This table covers 16 crystals that contain nickel. For each crystal it gives elastic constant C33, longitudinal speed of sound and elastic constant C11, as calculated with MACE-MPA-0 in MACE.

\begin{tabular}{lrrrr}
\hline
crystal & structure & C33 (GPa) & longitudinal speed of sound (km/s) & C11 (GPa) \\
\hline
NiPbBi2O6 & R3 & 105.54 & 4.023 & 181 \\
NbNiSi & P4\_2/mmc & 166.91 & 5.479 & 206 \\
Ni2SbAs & P-6m2 & 183.88 & 4.771 & 188 \\
CoNi3Ag4 & R3m & 195.23 & 4.401 & 216 \\
Fe2CoNi2 & I4mm & 212.04 & 5.466 & 289 \\
CoNiS2 & P-3m1 & 214.02 & 4.863 & 162 \\
CoNiCu & I4mm & 246.17 & 5.580 & 301 \\
V13Ni3 & P4/mmm & 261.46 & 6.358 & 262 \\
CoNiPd2 & P3m1 & 269.21 & 4.903 & 263 \\
Fe2NiPt & I4/mmm & 274.67 & 4.949 & 239 \\
Ni2O3 & R-3c & 280.60 & 7.141 & 323 \\
CoNi2Pt & P4mm & 290.19 & 5.306 & 376 \\
Fe4Ni & R-3m & 321.47 & 5.851 & 308 \\
HfNbNi6 & P-6m2 & 327.13 & 5.617 & 337 \\
CoNiCu & P3m1 & 333.15 & 5.596 & 304 \\
Co2NiCu & P-6m2 & 346.83 & 5.733 & 317 \\
\hline
\end{tabular}

In most pairs of crystals, the one with the higher elastic constant C11 also has the higher longitudinal speed of sound. Compare CoNi2Pt with V13Ni3. The elastic constant C11 of CoNi2Pt is higher: 376 GPa against 262 GPa. The longitudinal speed of sound of CoNi2Pt is lower: 5.306 km/s against 6.358 km/s.

The comparison of CoNiPd2 with NbNiSi gives one more exception. The elastic constant C11 is 263 GPa for CoNiPd2 and 206 GPa for NbNiSi, so CoNiPd2 has the higher value. The longitudinal speed of sound is 4.903 km/s for CoNiPd2 and 5.479 km/s for NbNiSi, which makes it lower for CoNiPd2. At 7.141 km/s, Ni2O3 has the highest longitudinal speed of sound in the table. At the other end stands NiPbBi2O6, with 4.023 km/s. Compare V13Ni3 and CoNiPd2. Their elastic constant C11 is almost equal: 262 GPa and 263 GPa. Their longitudinal speed of sound is not: 6.358 km/s and 4.903 km/s.